**Table of Debye temperature and elastic constant C13 for crystals of four elements**

For 11 crystals of four elements, I calculated the Debye temperature and elastic constant C13 with PET-OMat-S in UPET, and the results are in the table below. Only the mean atomic mass is not a result of the calculations, since it follows from the formula.

| crystal | structure | elastic Debye temperature (K) | C13 (GPa) | mean atomic mass (u) |
|---|---|---|---|---|
| ZnNiC2O6 | R-3 | 590.5 | 68.74 | 24.4 |
| HfCo6Si3Ge3 | P-6m2 | 510.6 | 100.41 | 64.2 |
| BaZrFe2O6 | P4/mmm | 438.9 | 82.13 | 43.6 |
| Al4InAs2P3 | R3m | 400.1 | 35.90 | 46.6 |
| Zr2Ti2CN3 | R3m | 718.1 | 157.13 | 41.5 |
| Li2MnCoAs2 | P-4m2 | 346.0 | 32.29 | 46.3 |
| Zn2Cd2Te3Se | P3m1 | 180.3 | 25.15 | 102.2 |
| GaIn4Sb3As2 | R3m | 200.9 | 23.20 | 104.4 |
| CoNi2RuSi8 | P4mm | 417.5 | 137.43 | 41.8 |
| Zn3Cd3TeS5 | P3m1 | 230.1 | 35.73 | 68.4 |
| TaAlMoC | P6_3mc | 451.0 | 142.24 | 79.0 |

Where the elastic constant C13 is higher, the Debye temperature tends to be higher too. Against this, CoNi2RuSi8 has a higher elastic constant C13 than ZnNiC2O6 (137.43 GPa against 68.74 GPa), while its Debye temperature is lower: 417.5 K against 590.5 K.

Calculations of this kind don't show whether all of these crystals can actually be made, and some of them exist only on paper.